### Crystals of space group R-3m: density, mean nearest-neighbour distance and Debye temperature

The table lists the density, mean nearest-neighbour distance and Debye temperature of 19 crystals of space group R-3m. All values were calculated with MACE-MPA-0 in MACE.

```
crystal,density (g/cm³),mean nearest-neighbour distance (Å),elastic Debye temperature (K)
Ti3AlN4,5.031,2.07,850.0
Sc6InN7,4.881,2.26,765.1
Zr5C2N3,6.919,2.31,699.2
HfNb4C5,8.730,2.26,667.2
YZrN2,6.474,2.34,632.6
YSc2InN4,5.699,2.32,612.0
TiTaB2,8.793,2.27,571.6
ScSiO,3.316,2.20,498.8
Nb2BO,7.489,2.26,486.6
Ta2Al3Co,9.374,2.59,446.4
MnW3,16.543,2.70,368.4
Ni3PtSi8,5.795,2.36,344.9
Al2Fe3Mo3,7.861,2.52,342.2
Pt3Ru2,17.432,2.69,328.2
Sc3InFe2S8,3.484,2.41,310.4
ScIn3Fe2S8,4.181,2.41,309.9
Mn2CdFe4Sn,8.441,2.58,301.5
Lu2BiSb,9.742,3.06,197.3
Sn2Te3S,5.728,2.83,118.2
```

The Debye temperature of Ti3AlN4 is the highest in this set, at 850.0 K. At the other end, Sn2Te3S has a Debye temperature of 118.2 K. In this table, the Debye temperature mostly falls as the mean nearest-neighbour distance rises. A few crystals may depart from this. An example against the trend is Zr5C2N3. Its mean nearest-neighbour distance of 2.31 Å exceeds the 2.20 Å of ScSiO. Its Debye temperature of 699.2 K is nonetheless higher than that of ScSiO, which is 498.8 K. MnW3 and ScIn3Fe2S8 form another exception. The mean nearest-neighbour distance of MnW3 (2.70 Å) is larger than that of ScIn3Fe2S8 (2.41 Å). The Debye temperature of MnW3 (368.4 K) is, however, higher than that of ScIn3Fe2S8 (309.9 K). 5 crystals in the table contain nitrogen. Their mean Debye temperature is 711.8 K. The remaining crystals average 378.0 K.